Below are work function and density of states near the Fermi level of 7 films that contain titanium. All values were calculated with LDA in SIESTA 5.4.2. Structures were relaxed beforehand with PBEsol.

| crystal | crystal structure | film | work function (eV) | DOS within 0.2 eV of the Fermi level (states/eV per atom) |
|---|---|---|---|---|
| TiFe2Sn(110) | Heusler | 8.4 Å | 4.3 | 1.03 |
| TiAl3(100) | I4/mmm | 5.7 Å | 4.2 | 0.88 |
| TiAlCo2(110) | P4/mmm | 8.3 Å | 4.4 | 0.46 |
| TiNbO4(100) | Cmmm | 9.9 Å | 5.1 | 0.44 |
| ZrTiC2(11-20) | R-3m | 8.0 Å | 3.6 | 0.43 |
| Ti2VC3(001) | Immm | 18.0 Å | 3.5 | 0.35 |
| NaLiTi2O4(010) | C2/m | 4.4 Å | 2.6 | 0.16 |

The largest work function belongs to TiNbO4(100) (5.1 eV), the smallest work function to NaLiTi2O4(010) (2.6 eV). A larger work function generally goes with a higher density of states near the Fermi level here, though not in every case. Compare TiNbO4(100) and TiFe2Sn(110). TiNbO4(100) has a larger work function (5.1 eV vs 4.3 eV), but its density of states near the Fermi level is lower: 0.44 states/eV per atom vs 1.03 states/eV per atom.